### Band gap and mean nearest-neighbour distance of sheets that contain indium

Below are the band gap and mean nearest-neighbour distance of 15 sheets that contain indium. None of these numbers are measured. They come from PBE+D3(BJ) calculations done in CP2K 2026.2.

| crystal | band gap (eV) | mean nearest-neighbour distance (Å) |
|---|---|---|
| In3Te4 | 0.0 | 2.9474 |
| In2Te2S | 0.0 | 2.8069 |
| In2Te3 | 0.0 | 2.9417 |
| InSb3Te6 | 0.3 | 3.0003 |
| InSb3Se6 | 0.6 | 2.7879 |
| InSb3S6 | 0.9 | 2.6467 |
| GaIn3Te2Se2 | 1.2 | 2.6686 |
| GaInTe2 | 1.3 | 2.7076 |
| In4Te3S | 1.4 | 2.7151 |
| In4TeSe2S | 1.4 | 2.6505 |
| In8Te2Se5S | 1.5 | 2.6721 |
| GaInSe2 | 1.6 | 2.5812 |
| GaIn3S4 | 1.8 | 2.4657 |
| In4TeS3 | 1.8 | 2.5878 |
| GaInS2 | 2.0 | 2.4506 |

The band gap and the mean nearest-neighbour distance broadly run in opposite directions here. A larger band gap usually means a smaller mean nearest-neighbour distance, though not in every case. An example that does not fit is In4Te3S against InSb3S6: 1.4 eV against 0.9 eV in band gap, but 2.7151 Å against 2.6467 Å in mean nearest-neighbour distance, so the mean nearest-neighbour distance of In4Te3S is larger. Splitting the table helps here: the 5 crystals that contain gallium average 1.6 eV in band gap, the others 0.8 eV.